Calculations with VASP at the r2SCAN+D3(BJ) level supply the transverse speed of sound, longitudinal speed of sound, bulk modulus and maximum zone-centre phonon frequency without LO shift of the 11 crystals of two elements assembled in the table.

| crystal | structure | transverse speed of sound (km/s) | longitudinal speed of sound (km/s) | bulk modulus (GPa) | max. phonon at Γ, no LO shift (cm⁻¹) |
|---|---|---|---|---|---|
| P2O3 | Fd-3m | 1.590 | 2.75 | 9.25 | 903 |
| As2O3 | Fd-3m | 1.691 | 2.71 | 14.38 | 796 |
| BAs | zinc blende | 5.152 | 7.93 | 144.30 | 708 |
| AlAs | zinc blende | 3.484 | 6.10 | 78.74 | 365 |
| Mg3P2 | P-3m1 | 3.792 | 6.97 | 69.65 | 356 |
| GaAs | zinc blende | 2.976 | 5.09 | 75.63 | 271 |
| GaSb | zinc blende | 2.403 | 4.18 | 54.49 | 225 |
| InAs | zinc blende | 2.275 | 4.19 | 59.94 | 214 |
| InSb | zinc blende | 2.008 | 3.66 | 45.55 | 179 |
| Ba2Si | antifluorite | 1.746 | 3.16 | 23.41 | 171 |
| BiSb7 | R3m | 1.904 | 3.22 | 38.94 | 157 |

- P2O3 has the lowest bulk modulus in the table, 9.25 GPa, whereas that of BAs, 144.30 GPa, is the highest.
- Taken together, the entries show the bulk modulus growing with the longitudinal speed of sound in most cases, so that a higher longitudinal speed of sound mostly goes with a higher bulk modulus.
- A counterexample is provided by P2O3, whose longitudinal speed of sound is higher than that of As2O3 (2.75 km/s against 2.71 km/s) while its bulk modulus is lower (9.25 GPa against 14.38 GPa).
- Replacing one element by the next heavier member of its group, as in BAs 144.30 GPa, AlAs 78.74 GPa, GaAs 75.63 GPa, InAs 59.94 GPa, lowers the bulk modulus each time.